This table lists the mean nearest-neighbour distance, density, shear modulus and bulk modulus of 11 crystals that contain oxygen, as calculated with PET-OMat-S in UPET.

\begin{tabular}{lrrrrr}
\hline
crystal & structure & mean nearest-neighbour distance (Å) & density (g/cm³) & shear modulus (GPa) & bulk modulus (GPa) \\
\hline
Ta2FeBiO8 & Cm & 2.01 & 8.0 & 64.2 & 165.05 \\
TaNbMo2O8 & P-1 & 2.02 & 7.2 & 100.9 & 218.51 \\
TiTaO4 & Pnc2 & 1.98 & 7.1 & 75.8 & 202.10 \\
YCd4PO4 & P4/mmm & 2.35 & 6.2 & 32.5 & 85.93 \\
HfIn2GeO7 & Cm & 1.90 & 6.2 & 38.9 & 116.69 \\
Zn5CuO6 & P3m1 & 1.99 & 5.5 & 38.6 & 125.05 \\
SrZnO2 & P4/mmm & 2.20 & 5.4 & 49.3 & 97.45 \\
Cr4CdCoO8 & F-43m & 2.03 & 5.2 & 70.0 & 159.65 \\
Ca2MnCuO6 & P4/mmm & 2.06 & 4.4 & 64.3 & 135.38 \\
Mg3MnZnCdO6 & Cm & 2.02 & 4.2 & 36.5 & 108.78 \\
CdFeCoSb2P6O24 & R3 & 1.61 & 3.8 & 44.3 & 69.23 \\
\hline
\end{tabular}

Crystals with a higher shear modulus mostly have a higher bulk modulus as well. One exception is SrZnO2: its shear modulus is higher than that of Zn5CuO6 (49.3 GPa against 38.6 GPa), yet its bulk modulus is lower (97.45 GPa against 125.05 GPa). Of the crystals in the table, 3 contain tantalum. Their mean shear modulus is 80.3 GPa, while the remaining ones average 46.8 GPa. The highest shear modulus in the table belongs to TaNbMo2O8 (100.9 GPa), the lowest to YCd4PO4 (32.5 GPa).